Below are 6 sheets that contain sulfur with their electron affinity, band gap and ionisation energy. All values were calculated with LDA using ABINIT. All structures were relaxed with r2SCAN+D3(BJ) before these calculations.

| crystal | form | electron affinity (eV) | band gap (eV) | ionisation energy (eV) |
|---|---|---|---|---|
| ZrS2 | 2 layers | 5.6 | 1.008 | 6.592 |
| W3MoS8 | single layer | 4.3 | 1.764 | 6.030 |
| WS2 | 4 layers | 4.3 | 1.084 | 5.366 |
| SiS2 | 3 layers | 4.3 | 1.416 | 5.735 |
| WSeS | single layer | 3.9 | 1.688 | 5.637 |
| SnS2 | 4 layers | 5.5 | 1.347 | 6.875 |

The band gap and the electron affinity broadly run in opposite directions: crystals with a larger band gap generally have a smaller electron affinity. For W3MoS8 and WSeS the order is different: W3MoS8 has the larger band gap (1.764 eV versus 1.688 eV), while its electron affinity (4.3 eV) is larger than that of WSeS (3.9 eV).

The band gap of W3MoS8 is the largest in the table, at 1.764 eV, and that of ZrS2 the smallest, at 1.008 eV. Of the entries, 3 contain tungsten. Their mean band gap is 1.512 eV, compared with 1.257 eV for the others.